# Crystals of space group Cmmm that contain carbon: density of states near the Fermi level, lattice parameter b and lattice parameter a

This update covers 10 crystals of space group Cmmm that contain carbon, with the density of states near the Fermi level, lattice parameter b and lattice parameter a of each calculated with PBEsol in the unnamed code.

| crystal | DOS within 0.2 eV of the Fermi level (states/eV per atom) | b (Å) | a (Å) |
|---|---|---|---|
| ZrHf3C4 | 0.14 | 9.244 | 6.538 |
| Zr3TaC4 | 0.22 | 9.205 | 6.518 |
| Zr4CN3 | 0.30 | 9.167 | 6.480 |
| ZrTa3C4 | 0.30 | 8.984 | 6.352 |
| TiTa3C4 | 0.30 | 8.821 | 6.226 |
| ZrTi3C4 | 0.15 | 8.789 | 6.217 |
| Ti4CN3 | 0.36 | 8.460 | 5.976 |
| HfTiC | 0.59 | 7.639 | 7.003 |
| TiSiC | 0.53 | 7.092 | 6.490 |
| TiWC | 0.51 | 7.025 | 6.958 |

On the whole, the lattice parameter b goes down as the density of states near the Fermi level goes up, although some crystals may not fit the trend. The trend does not hold for Zr4CN3 compared with ZrTi3C4. With 0.30 states/eV per atom against 0.15 states/eV per atom, Zr4CN3 has the higher density of states near the Fermi level, but its lattice parameter b of 9.167 Å is larger than that of ZrTi3C4, which is 8.789 Å. At the top end of the density of states near the Fermi level column is HfTiC (0.59 states/eV per atom), and at the bottom end is ZrHf3C4 (0.14 states/eV per atom).